Here we compare 19 crystals that contain nickel in terms of their densities of states near the Fermi level. The values were computed with PBE, using Quantum ESPRESSO. These calculations start from structures previously relaxed with PBEsol. The mean atomic mass is included for reference. It comes from the formula, not from the calculations.

```json
[
  {"crystal": "Ni3Pt3Sb2 (P-4m2)", "mean atomic mass (u)": 125.60, "DOS within 0.2 eV of the Fermi level (states/eV per atom)": 0.880},
  {"crystal": "NiWMo2 (Cmm2)", "mean atomic mass (u)": 108.61, "DOS within 0.2 eV of the Fermi level (states/eV per atom)": 0.778},
  {"crystal": "BaNi2BiAs (I4mm)", "mean atomic mass (u)": 107.72, "DOS within 0.2 eV of the Fermi level (states/eV per atom)": 0.718},
  {"crystal": "Ni2CuAg3Sn2 (P-4m2)", "mean atomic mass (u)": 92.75, "DOS within 0.2 eV of the Fermi level (states/eV per atom)": 0.433},
  {"crystal": "Ni2RhMo (P3m1)", "mean atomic mass (u)": 79.06, "DOS within 0.2 eV of the Fermi level (states/eV per atom)": 1.326},
  {"crystal": "InNi2Cu (Amm2)", "mean atomic mass (u)": 73.94, "DOS within 0.2 eV of the Fermi level (states/eV per atom)": 0.463},
  {"crystal": "BaNi2AsP (I4mm)", "mean atomic mass (u)": 72.12, "DOS within 0.2 eV of the Fermi level (states/eV per atom)": 0.748},
  {"crystal": "NiAsSe (Immm)", "mean atomic mass (u)": 70.86, "DOS within 0.2 eV of the Fermi level (states/eV per atom)": 0.406},
  {"crystal": "NiPtSi3 (P3m1)", "mean atomic mass (u)": 67.61, "DOS within 0.2 eV of the Fermi level (states/eV per atom)": 0.445},
  {"crystal": "Al3NiCuPt (P3m1)", "mean atomic mass (u)": 66.38, "DOS within 0.2 eV of the Fermi level (states/eV per atom)": 0.252},
  {"crystal": "Zn3Ni3Ge2 (Pm)", "mean atomic mass (u)": 64.68, "DOS within 0.2 eV of the Fermi level (states/eV per atom)": 0.386},
  {"crystal": "NiCu7 (C2/m)", "mean atomic mass (u)": 62.94, "DOS within 0.2 eV of the Fermi level (states/eV per atom)": 0.385},
  {"crystal": "NiCu5 (P-3m1)", "mean atomic mass (u)": 62.74, "DOS within 0.2 eV of the Fermi level (states/eV per atom)": 0.439},
  {"crystal": "NiMoSi2 (P2_1)", "mean atomic mass (u)": 52.70, "DOS within 0.2 eV of the Fermi level (states/eV per atom)": 0.395},
  {"crystal": "Ni3N (P6_322)", "mean atomic mass (u)": 47.52, "DOS within 0.2 eV of the Fermi level (states/eV per atom)": 0.561},
  {"crystal": "TiAl2Ni3 (P-3m1)", "mean atomic mass (u)": 46.32, "DOS within 0.2 eV of the Fermi level (states/eV per atom)": 0.387},
  {"crystal": "La2NiSiO6 (P4/mmm)", "mean atomic mass (u)": 46.06, "DOS within 0.2 eV of the Fermi level (states/eV per atom)": 0.165},
  {"crystal": "Al3CoNiCu (P3m1)", "mean atomic mass (u)": 43.69, "DOS within 0.2 eV of the Fermi level (states/eV per atom)": 0.407},
  {"crystal": "NiSi (P2_13)", "mean atomic mass (u)": 43.39, "DOS within 0.2 eV of the Fermi level (states/eV per atom)": 0.330}
]
```

On the whole, the mean atomic mass is higher in crystals whose density of states near the Fermi level is higher, although not in every case. The tendency breaks down for Al3CoNiCu and Al3NiCuPt: Al3CoNiCu has the higher density of states near the Fermi level of the two (0.407 states/eV per atom against 0.252 states/eV per atom), yet its mean atomic mass (43.69 u) is lower than that of Al3NiCuPt (66.38 u). In this set, no crystal exceeds Ni2RhMo in density of states near the Fermi level (1.326 states/eV per atom), and none falls below La2NiSiO6 (0.165 states/eV per atom).